### Calculated values of distance to the site's neighbours and maximum gap near the Fermi level for point defects in crystals that contain hafnium

Calculations with r2SCAN+D3(BJ) in the unnamed plane-wave code were carried out for 9 point defects in crystals that contain hafnium. The resulting distance to the site's neighbours and maximum gap near the Fermi level are summarized in the table.

```
crystal    crystal structure                      defect  mean distance to neighbours (Å)  max. gap near the Fermi level (eV)
HfTiO4                 I-4m2  Pd-doped, cell of 30 atoms                             2.01                                 1.7
Sr2ZrHfO6               I4/m   F-doped, cell of 30 atoms                             2.22                                 4.5
HfO2                  Pca2_1                     6.25% Y                             2.27                                 4.9
ZrHfO4                 P-4m2                       25% Y                             2.29                                 4.7
HfS2               CdI2 type  Rh-doped, cell of 27 atoms                             2.44                                 1.4
Hf2PtS6                P-3m1   P-doped, cell of 36 atoms                             2.54                                 0.6
HfSnSe2S2               P3m1  As-doped, cell of 24 atoms                             2.71                                 0.7
HfSe2              CdI2 type                    5.56% In                             2.75                                 0.8
HfS3                  P2_1/m  Si-doped, cell of 32 atoms                             2.78                                 0.4
```

- An inverse relation between maximum gap near the Fermi level and distance to the site's neighbours is seen: the crystals with a larger maximum gap near the Fermi level mostly show a smaller distance to the site's neighbours.
- One deviation is seen for HfO2 with 6.25% Y compared with Pd-doped HfTiO4: the maximum gap near the Fermi level is larger for HfO2 with 6.25% Y (4.9 eV) than for Pd-doped HfTiO4 (1.7 eV), whereas the distance to the site's neighbours of HfO2 with 6.25% Y (2.27 Å) is larger than that of Pd-doped HfTiO4 (2.01 Å).
- Likewise, the maximum gap near the Fermi level of HfSe2 with 5.56% In is larger than that of P-doped Hf2PtS6 (0.8 eV compared with 0.6 eV), whereas its distance to the site's neighbours is larger (2.75 Å against 2.54 Å).
- The largest distance to the site's neighbours in the table is found for Si-doped HfS3 (2.78 Å), and the smallest distance to the site's neighbours for Pd-doped HfTiO4 (2.01 Å).
- Averaged over the 4 crystals that contain oxygen, the distance to the site's neighbours is 2.20 Å. For the other crystals, the average is 2.64 Å.